Calculated maximum shift of a host atom, density of states near the Fermi level and outward shift of the neighbours for point defects in crystals that contain titanium

Calculated maximum shift of a host atom, density of states near the Fermi level and outward shift of the neighbours of 10 point defects in crystals that contain titanium. Method PBEsol, program unnamed.

```json
[
  {"crystal": "Ti3NbSi3Ge", "crystal structure": "Pm", "defect": "Si-on-Ti antisite (site 3 of 3), cell of 32 atoms", "max. shift of a host atom (Å)": 0.26, "DOS within 0.4 eV of the Fermi level (states/eV per atom)": 0.6, "mean outward shift of neighbours (Å)": 0.01},
  {"crystal": "Ti7WC4", "crystal structure": "R3m", "defect": "C vacancy (next to 5 Ti and 1 W), cell of 23 atoms", "max. shift of a host atom (Å)": 0.11, "DOS within 0.4 eV of the Fermi level (states/eV per atom)": 0.7, "mean outward shift of neighbours (Å)": 0.01},
  {"crystal": "Zr2HfTiSi4", "crystal structure": "Pm", "defect": "Zr-on-Ti antisite, cell of 32 atoms", "max. shift of a host atom (Å)": 0.06, "DOS within 0.4 eV of the Fermi level (states/eV per atom)": 0.3, "mean outward shift of neighbours (Å)": 0.05},
  {"crystal": "Zr2HfTi3N6", "crystal structure": "Cm", "defect": "Zr vacancy (site 2 of 2), cell of 35 atoms", "max. shift of a host atom (Å)": 0.11, "DOS within 0.4 eV of the Fermi level (states/eV per atom)": 0.3, "mean outward shift of neighbours (Å)": 0.03},
  {"crystal": "Ti3NbCN3", "crystal structure": "R3m", "defect": "Ti vacancy (site 3 of 3), cell of 31 atoms", "max. shift of a host atom (Å)": 0.11, "DOS within 0.4 eV of the Fermi level (states/eV per atom)": 0.3, "mean outward shift of neighbours (Å)": 0.08},
  {"crystal": "TiTaNb2C4", "crystal structure": "P2/m", "defect": "Ta vacancy, cell of 31 atoms", "max. shift of a host atom (Å)": 0.08, "DOS within 0.4 eV of the Fermi level (states/eV per atom)": 0.3, "mean outward shift of neighbours (Å)": 0.04},
  {"crystal": "ZrTi3Si8", "crystal structure": "Amm2", "defect": "Si vacancy (next to 2 Si, 4 Ti and 2 Zr), cell of 35 atoms", "max. shift of a host atom (Å)": 0.47, "DOS within 0.4 eV of the Fermi level (states/eV per atom)": 0.3, "mean outward shift of neighbours (Å)": -0.06},
  {"crystal": "Ti3CoNi4Si4", "crystal structure": "Pm", "defect": "Ni vacancy (site 3 of 4), cell of 23 atoms", "max. shift of a host atom (Å)": 0.18, "DOS within 0.4 eV of the Fermi level (states/eV per atom)": 0.7, "mean outward shift of neighbours (Å)": -0.14},
  {"crystal": "Ti4Ni3IrSi4", "crystal structure": "Pm", "defect": "Ni vacancy (site 1 of 3), cell of 23 atoms", "max. shift of a host atom (Å)": 0.16, "DOS within 0.4 eV of the Fermi level (states/eV per atom)": 0.7, "mean outward shift of neighbours (Å)": -0.16},
  {"crystal": "ZrHfTi4N6", "crystal structure": "C2/m", "defect": "N vacancy (next to 1 Hf, 3 Ti and 2 Zr), cell of 23 atoms", "max. shift of a host atom (Å)": 0.09, "DOS within 0.4 eV of the Fermi level (states/eV per atom)": 0.4, "mean outward shift of neighbours (Å)": 0.05}
]
```

Crystals with a larger outward shift of the neighbours mostly have a smaller maximum shift of a host atom. For the Ti vacancy in Ti3NbCN3 the outward shift of the neighbours is larger than for the Ta vacancy in TiTaNb2C4 (0.08 Å, 0.04 Å), but the maximum shift of a host atom is larger (0.11 Å, 0.08 Å). Mean maximum shift of a host atom: 0.23 Å for the 5 crystals that contain silicon, 0.10 Å for the rest.